The table lists band gaps for 9 crystals of space group P3m1, calculated with G0W0@LDA in ABINIT 10.8.3. The calculations use structures relaxed with PBE. Mean atomic masses are taken from the formulas, not from the calculations.

```
crystal     band gap (eV)  mean atomic mass (u)
ZnCdTe2               1.2                   108
Cd2SeS                1.2                    84
SrGaSnH               0.7                    69
Al2InP3               1.9                    44
ScCuS2                1.9                    43
Na2LiBr2Cl            6.6                    41
Mg2PBr                2.8                    40
ScAlN2                4.1                    25
CaBe2CS               2.2                    20
```

The band gap ranges from 0.7 eV for SrGaSnH to 6.6 eV for Na2LiBr2Cl. A higher mean atomic mass generally goes with a smaller band gap in this set. Na2LiBr2Cl departs from this. Its mean atomic mass is higher than that of CaBe2CS (41 u against 20 u), yet its band gap is larger (6.6 eV against 2.2 eV).